Crystals that contain sulfur with their computed volume per atom and band gap

Here you will find 10 crystals that contain sulfur with their volume per atom and band gap, each value calculated using PBEsol as implemented in VASP.

```
crystal              volume per atom (Å³)  band gap (eV)
GaInTeS2 (Cc)                      28.052          1.598
Ag4TeSe3S2 (Cm)                    19.902          0.000
Pt4Te3S (I-42m)                    23.955          0.000
Cs4SnTeS3 (Cc)                     39.800          1.658
Cr3Ag2TeSe5S (P31m)                18.605          0.000
CdSnS2 (I4/mcm)                    27.814          0.000
CdCu2HgS4 (P3m1)                   20.563          0.000
TaNbS5 (Amm2)                      23.823          0.000
Cu2HgSnS4 (I-42m)                  20.877          0.000
Co2Sb2PS (Pm)                      16.229          0.000
```

There is a general tendency for a larger band gap to go with a larger volume per atom. Do not expect it to hold for every pair. Of all entries, Cs4SnTeS3 has the largest volume per atom (39.800 Å³) and Co2Sb2PS has the smallest volume per atom (16.229 Å³). Among these crystals, 3 contain tin. Their mean volume per atom is 29.497 Å³, while the rest have a mean volume per atom of 21.590 Å³.

With PBEsol, calculated band gaps usually come out too small compared with measurement.